**Band gaps of crystals that contain gallium**

For 13 crystals that contain gallium, the band gaps were calculated with G0W0@PBE using VASP. The results are collected in the following table. The underlying structures are those obtained from an earlier relaxation with PBE. Mean atomic masses are also listed. They follow from the formula of each crystal rather than from the calculations.

| crystal | mean atomic mass (u) | band gap (eV) |
|---|---|---|
| GaAlSb2 (P3m1) | 85 | 0.8 |
| SrLi3GaTe4 (P-43m) | 77 | 1.8 |
| GaInAsP (Cm) | 73 | 0.7 |
| Al3GaSb2AsP (Pm) | 63 | 0.9 |
| AlGa2In3P6 (Pm) | 58 | 1.6 |
| AlGaInP3 (Imm2) | 51 | 2.1 |
| Ga2CS (R3m) | 46 | 1.5 |
| YGa2InO6 (Cm) | 44 | 3.3 |
| Sc2AlGaIn2N6 (Cm) | 42 | 2.5 |
| Al3GaIn2N6 (P31m) | 39 | 2.3 |
| YSc2GaN4 (P4/mmm) | 38 | 1.0 |
| Ga3AlN4 (P3m1) | 37 | 3.3 |
| GaAlN2 (Pmn2_1) | 31 | 4.1 |

The band gap ranges from 0.7 eV for GaInAsP to 4.1 eV for GaAlN2. The band gap and the mean atomic mass show a broad tendency to run in opposite directions. Crystals with a larger band gap mostly have a lower mean atomic mass. A counterexample is provided by AlGaInP3 and YSc2GaN4. The former has the larger band gap, 2.1 eV as opposed to 1.0 eV, but the higher mean atomic mass, 51 u as opposed to 38 u. Averaged over the 5 crystals that contain nitrogen, the band gap is 2.6 eV. The average for the other crystals is 1.6 eV.